Calculated maximum gap near the Fermi level and maximum atomic spin moment for point defects in crystals that contain aluminium

This table gives calculated maximum gap near the Fermi level and maximum atomic spin moment for 9 point defects in crystals that contain aluminium. All values come from PBEsol calculations that we run in the unnamed code.

```
crystal    crystal structure                                                                       defect  max. gap near the Fermi level (eV)  max. spin moment of an atom (μB)
GaAlN2                 P-4m2                                             N interstitial, cell of 33 atoms                               0.981                             0.297
Al6GaP7                   Cm                                    P vacancy (site 6 of 7), cell of 41 atoms                               1.184                             0.093
Al4GaInN6                 Cm                                                    C-doped, cell of 48 atoms                               2.001                             0.325
ScZnAlO4                 R3m           Cu-doped, −3% biaxial strain in the (0001) plane, cell of 28 atoms                               2.267                             0.560
Al3GaO6                   Cm                                   middle pair of N dopants, cell of 30 atoms                               2.309                             0.570
Al2GaN3               Cmc2_1                                    N vacancy (site 2 of 3), cell of 47 atoms                               2.458                             0.061
AlN                 wurtzite                                                                      4.17% C                               3.368                             0.324
RbKAl2F8                Cmmm                                    F vacancy (site 1 of 3), cell of 23 atoms                               4.949                             0.051
AlPO4                    I-4  Al-on-P antisite, −1.5% biaxial strain in the (001) plane, cell of 48 atoms                               5.174                             0.368
```

The largest maximum gap near the Fermi level we find is that of the Al-on-P antisite in AlPO4, 5.174 eV, and the smallest maximum gap near the Fermi level is that of the N interstitial in GaAlN2, 0.981 eV. We find no clear connection between the maximum gap near the Fermi level and the maximum atomic spin moment of these crystals. The mean maximum gap near the Fermi level is 1.787 eV for the 5 crystals that contain gallium, compared with 3.939 eV for the rest of the table.